Maximum atomic spin moment and maximum gap near the Fermi level of point defects in crystals that contain sulfur

For 8 point defects in crystals that contain sulfur, the maximum atomic spin moment and maximum gap near the Fermi level were calculated with MS2, using VASP, and the results are collected in the following table. The geometries entering these calculations come from an earlier relaxation with r2SCAN.

| crystal | crystal structure | defect | max. spin moment of an atom (μB) | max. gap near the Fermi level (eV) |
|---|---|---|---|---|
| BaS | rock salt | Ba vacancy, cell of 31 atoms | 0.176 | 2.37 |
| AlAgS2 | I-42d | Cd-doped, cell of 32 atoms | 0.052 | 2.14 |
| MgS | rock salt | Sb-doped, cell of 54 atoms | 0.258 | 1.88 |
| Na4SeSO8 | F222 | Na interstitial, cell of 29 atoms | 0.289 | 1.80 |
| Na2SO4 | Fddd | Pt-doped, cell of 28 atoms | 0.764 | 1.26 |
| FeS2 | Pa-3 | Fe vacancy, cell of 23 atoms | 0.277 | 0.86 |
| Cr2S3 | R-3 | Br-doped, cell of 30 atoms | 3.346 | 0.79 |
| ReSeS | F-43m | Br-doped, cell of 24 atoms | 0.267 | 0.43 |

Of the crystals listed, Br-doped Cr2S3 has the largest maximum atomic spin moment, 3.346 μB, and Cd-doped AlAgS2 the smallest, 0.052 μB. The maximum atomic spin moment and the maximum gap near the Fermi level tend to move in opposite directions: where the maximum atomic spin moment is larger, the maximum gap near the Fermi level is usually smaller. An exception is Pt-doped Na2SO4. Its maximum atomic spin moment of 0.764 μB exceeds the 0.267 μB of Br-doped ReSeS, but its maximum gap near the Fermi level, 1.26 eV, is larger than that of Br-doped ReSeS, 0.43 eV.